### Table of minimum optical phonon frequency and formation energy for crystals that contain copper

Here the calculated minimum optical phonon frequency and formation energy are shown for 11 crystals that contain copper. The values come from HSE06 calculations carried out in the unnamed plane-wave code. Unlike the other columns, the mean atomic mass needs no calculation, since it is fixed by the formula alone.

```
crystal,min. optical phonon at Γ (cm⁻¹),mean atomic mass (u),formation energy (eV/atom)
CuAu2Sn3 (R-3c),44,135.60,-0.095
InCu2Au (P4/mmm),59,109.72,-0.117
Ti2CuW (P4/mmm),140,85.78,-0.003
Y3CuN (Pm-3m),64,68.85,-0.691
InCuAu2 (I4/mmm),66,143.08,-0.149
InCuAg2 (I4/mmm),80,98.53,-0.027
CaCuSb (P6_3/mmc),56,75.13,-0.812
Ga3CuP2Se2 (P-4m2),61,61.58,-0.569
BeCu3O4 (P-43m),-139,32.96,-0.821
GaCuO2 (R-3m),130,41.32,-1.430
Cu2Sn3 (P-3m1),53,96.64,0.118
```

Of the crystals in the table, Ti2CuW has the highest minimum optical phonon frequency, at 140 cm⁻¹, and BeCu3O4 has the lowest, at -139 cm⁻¹. There is no clear connection here between the formation energy and the minimum optical phonon frequency. The crystals CaCuSb and BeCu3O4 have nearly the same formation energy, -0.812 eV/atom and -0.821 eV/atom, but clearly different values of the minimum optical phonon frequency, 56 cm⁻¹ and -139 cm⁻¹.

When reading the table of phonon frequencies, treat a negative value as an imaginary frequency. Its presence shows that this form of the structure is not stable.